## Crystals that contain lead: formation energy, Poisson's ratio and shear modulus

For 14 crystals that contain lead, the formation energy, Poisson's ratio and shear modulus listed here come from calculations with MACE-MPA-0, carried out in MACE.

```
crystal            structure  formation energy (eV/atom)  Poisson's ratio  shear modulus (GPa)
GePb6C5                 P31m                       1.261           0.2938                33.09
PtSnPbC                 P3m1                       0.491           0.3795                16.69
Si6GePb2C7              P3m1                       0.365           0.3860                28.15
GeSnPb3                   Cm                       0.246           0.3827                 7.63
Al8InPb3               P-3m1                       0.239           0.4369                 5.83
FeGePb                  Pbcm                       0.201           0.3087                23.16
Ge5Sn2Pb3              I-4m2                       0.166           0.3287                13.69
Mg4PbBi2P2            P4/mmm                      −0.205           0.3567                13.20
CdPtPb          half-Heusler                      −0.217           0.3858                13.67
Sn3PbS4                 R-3m                      −0.436           0.3232                21.87
PbS                NiAs type                      −0.488           0.3035                21.56
MgPbO3      cubic perovskite                      −0.949           0.3274                49.38
PbAs2O6                P-31m                      −1.445           0.2839                52.52
ZnSn2PbO6                 R3                      −1.550           0.3149                59.72
```

As a rule, crystals with a higher shear modulus here have a lower Poisson's ratio, though the pattern is not without exceptions. The comparison between Si6GePb2C7 and Ge5Sn2Pb3 breaks the pattern. The shear modulus is 28.15 GPa for Si6GePb2C7 and 13.69 GPa for Ge5Sn2Pb3, but the Poisson's ratio of Si6GePb2C7, 0.3860, is higher than the 0.3287 found for Ge5Sn2Pb3.